Listed below are 17 single layers together with their density of states near the Fermi level and mean nearest-neighbour distance, each obtained from a PBEsol calculation in GPAW.

```
crystal     DOS within 0.2 eV of the Fermi level (states/eV per atom)  mean nearest-neighbour distance (Å)
CaGeSe3                                                         0.741                               2.7022
ReW2Se3S3                                                       0.705                               2.4306
Ta2Te3S                                                         0.696                               2.5957
SbTe2                                                           0.685                               2.9658
VAlTe4                                                          0.573                               2.7104
ZrWSeS3                                                         0.512                               2.4564
VMo2Se2S4                                                       0.508                               2.3860
HfWTe3S                                                         0.473                               2.5935
TiTeSe                                                          0.446                               2.6137
TaSnS4                                                          0.415                               2.4804
AlPTe2Se2                                                       0.396                               2.5566
In2Te3                                                          0.394                               2.9045
FeNiO4                                                          0.360                               1.8644
CuSnBi4Te8                                                      0.317                               2.9341
CdSnS3                                                          0.317                               2.5401
HfGe3Se6S2                                                      0.272                               2.5261
Re2Se3S                                                         0.230                               2.4367
```

Within this set, knowing the density of states near the Fermi level of a crystal says little about its mean nearest-neighbour distance.